### Point defects in crystals that contain selenium: distance to the site's neighbours and change in volume per atom

Listed below are distance to the site's neighbours and change in volume per atom of 8 point defects in crystals that contain selenium. Every value was calculated with LDA using SIESTA.

| crystal | crystal structure | defect | mean distance to neighbours (Å) | change in volume (%) |
|---|---|---|---|---|
| HfSe2 | CdI2 type | 12.5% P, −3% biaxial strain in the (0001) plane | 2.51 | -1.840 |
| SnSeS | P-3m1 | 12.5% Ta | 2.53 | -0.352 |
| NbWSe4 | P-6m2 | V-doped, cell of 24 atoms | 2.50 | -0.338 |
| InCuSe2 | P3m1 | 11.1% Cd, +1% biaxial strain in the (0001) plane | 2.65 | 0.018 |
| Cd2SeS | P3m1 | 6.25% Ga | 2.46 | 0.060 |
| NbWSe2S2 | P-6m2 | 12.5% Br | 2.62 | 0.250 |
| Sn3Te2Se | P-3m1 | Cl-doped, cell of 24 atoms | 3.04 | 0.861 |
| Zn4SeS3 | Pm | 16.7% Cl | 2.46 | 3.308 |

Across the table, the change in volume per atom and the distance to the site's neighbours vary without a clear connection.